## Crystals that contain chromium: calculated densities of states near the Fermi level

The densities of states near the Fermi level in this table belong to 11 crystals that contain chromium and result from calculations with r2SCAN in VASP. The crystal structures were relaxed with PBEsol before these calculations. The mean atomic mass is not a result of the calculations. It follows directly from the formula.

| crystal | structure | mean atomic mass (u) | DOS within 0.2 eV of the Fermi level (states/eV per atom) |
|---|---|---|---|
| CrB4 | Immm | 19 | 0.089 |
| Cr2AlB2 | Cmmm | 31 | 0.514 |
| VCr3B3C | Amm2 | 31 | 0.605 |
| CrN | P6_3/mmc | 33 | 0.649 |
| NbCrAlC | P-6m2 | 46 | 0.590 |
| CrCo2Si | Heusler | 49 | 0.475 |
| HfCrN2 | P3m1 | 65 | 0.513 |
| VMn4Cr2W | R-3m | 70 | 1.184 |
| NbCrGe | P-62m | 73 | 0.540 |
| NbCrSe4 | Cmmm | 77 | 0.363 |
| CrSb2 | Pnnm | 99 | 0.290 |

Knowing the density of states near the Fermi level of a crystal here tells you little about its mean atomic mass. The density of states near the Fermi level is highest for VMn4Cr2W, at 1.184 states/eV per atom, and lowest for CrB4, at 0.089 states/eV per atom.